**Calculated elastic constant C44, elastic constant C33 and shear modulus for crystals of space group P4/mmm**

For 15 crystals of space group P4/mmm, the elastic constant C44, elastic constant C33 and shear modulus given below were obtained from MACE-MPA-0 calculations performed in MACE.

| crystal | C44 (GPa) | C33 (GPa) | shear modulus (GPa) |
|---|---|---|---|
| Mn6Zn2SeC | 10.12 | 221 | 35.52 |
| HfZn5Ni | 72.80 | 136 | 45.28 |
| Nb2CuRu | 60.00 | 175 | 48.98 |
| Mg2Cd2SO3 | 44.94 | 160 | 49.79 |
| ZrGe2SnO6 | 38.26 | 270 | 58.40 |
| KGdCo2O6 | 86.01 | 283 | 64.80 |
| MnNi6Pd5 | 112.35 | 209 | 66.97 |
| Ba2VSbO6 | 80.28 | 179 | 72.50 |
| HfSnPb2O6 | 70.69 | 278 | 79.32 |
| BaCaSn2O6 | 69.52 | 267 | 80.13 |
| La2VAlO6 | 84.21 | 270 | 85.82 |
| MnNi6Pd | 118.08 | 252 | 88.57 |
| Co7Pd6Pt | 121.58 | 272 | 91.23 |
| Na2NbSbO6 | 78.34 | 383 | 101.12 |
| TaWGe4 | 109.59 | 341 | 106.45 |

The elastic constant C33 ranges from 136 GPa for HfZn5Ni to 383 GPa for Na2NbSbO6. For the majority of entries, a higher shear modulus is accompanied by a higher elastic constant C33. Comparing MnNi6Pd with KGdCo2O6 gives a counterexample. The shear modulus of MnNi6Pd (88.57 GPa) exceeds that of KGdCo2O6 (64.80 GPa), while the elastic constant C33 of MnNi6Pd (252 GPa) is lower than that of KGdCo2O6 (283 GPa). The 3 crystals that contain nickel have a mean elastic constant C33 of 199 GPa, the others one of 258 GPa.